**Crystals that contain hafnium: minimum direct gap, volume per atom and formation energy**

The table covers 7 crystals that contain hafnium. Their minimum direct gap, volume per atom and formation energy were obtained from calculations with LDA in GPAW.

| crystal | structure | minimum direct gap (eV) | volume per atom (Å³) | formation energy (eV/atom) |
|---|---|---|---|---|
| Sr2HfTiO6 | Amm2 | 2.87 | 12.6 | −3.591 |
| K2HfWF12 | Cmmm | 2.32 | 15.7 | −3.270 |
| HfTiPb2O6 | Pmm2 | 2.24 | 13.0 | −2.715 |
| ZrHfO4 | Pmmn | 4.17 | 10.6 | −3.870 |
| HfO2 | Pca2_1 | 4.51 | 10.7 | −3.888 |
| HfPdPb | half-Heusler | 1.27 | 20.9 | −0.536 |
| HfTiPb2O6 | P4/mmm | 1.57 | 12.7 | −2.682 |

The formation energy follows the volume per atom in most cases: a larger volume per atom, a higher formation energy. K2HfWF12 has a larger volume per atom than HfTiPb2O6 (P4/mmm), 15.7 Å³ against 12.7 Å³, but a lower formation energy, −3.270 eV/atom against −2.682 eV/atom. This runs against the trend. Averaged over the 3 crystals that contain lead, the volume per atom is 15.5 Å³, against 12.4 Å³ for the rest.